## Worked example: Young's modulus and formation energy of crystals that contain silicon

The Young's modulus and formation energy of 10 crystals that contain silicon were calculated with PET-OMat-S in UPET, and the results are collected in the following table.

| crystal | Young's modulus (GPa) | formation energy (eV/atom) |
|---|---|---|
| Ti3Pt3SiGe2 (P3m1) | 158.71 | -0.899 |
| Hf2CoNiPt2Si4 (Cm) | 184.97 | -0.766 |
| HfCoIr2Si4 (Pm) | 177.49 | -0.543 |
| TiNbSi3Ge (C222) | 263.11 | -0.494 |
| TiWSi2 (Pmc2_1) | 235.68 | -0.393 |
| VCoSi2 (Pmmm) | 104.38 | -0.341 |
| Si8GeC7 (Pm) | 340.16 | -0.051 |
| Si5GeC4 (Cm) | 279.18 | 0.168 |
| Si8Sn3C (C222) | 107.56 | 0.230 |
| Si3GeSnC (P1) | 147.31 | 0.233 |

The formation energy does not follow the Young's modulus in any obvious way here. The formation energy ranges from -0.899 eV/atom for Ti3Pt3SiGe2 up to 0.233 eV/atom for Si3GeSnC. Among the crystals, 4 contain carbon. Their mean formation energy is 0.145 eV/atom, against -0.573 eV/atom for the others.